Calculations with r2SCAN, performed in VASP 6.6.1, provide the volume per atom, minimum direct gap and effective electron mass of 13 crystals that contain nitrogen, which are shown in the table. Unlike the other columns, the mean atomic mass is not calculated but is fixed by the chemical formula.

```
crystal   structure  volume per atom (Å³)  minimum direct gap (eV)  electron mass (mₑ)  mean atomic mass (u)
YSc2BN4        Pmmm                11.017                    0.665               0.310                  30.7
ScIn3N4          Pc                15.350                    1.185               0.179                  55.7
Sc5In3N8       P3m1                13.986                    1.249               0.222                  42.6
Mg2CdN2       P-3m1                12.626                    1.299               0.132                  37.8
Si3As3N      P6_3/m                20.293                    1.506               0.302                  46.1
AlIn2N3        Immm                11.284                    1.719               0.156                  49.8
Hf3Ge3N8        P-6                14.576                    2.042               0.330                  61.8
Y3AlN4           Cm                15.729                    2.256               0.330                  43.7
Sc3AlN4        Imm2                12.597                    2.305               0.486                  27.2
Sc3Ga5N8       P3m1                12.592                    2.448               0.225                  37.2
KNO3            R3m                14.927                    3.524               2.732                  20.2
Al3InN4       Pm-3m                 9.588                    4.070               0.359                  31.5
Li2CN2       I4/mmm                11.597                    4.072               0.725                  10.8
```

A larger effective electron mass usually goes together with a larger minimum direct gap in this table. A case that does not fit is that of YSc2BN4 and AlIn2N3. The effective electron mass is 0.310 mₑ for YSc2BN4 and 0.156 mₑ for AlIn2N3, and the minimum direct gap is 0.665 eV and 1.719 eV, so the crystal with the larger effective electron mass here has the smaller minimum direct gap. Among the crystals in the table, Li2CN2 has the largest minimum direct gap, at 4.072 eV, and YSc2BN4 the smallest, at 0.665 eV.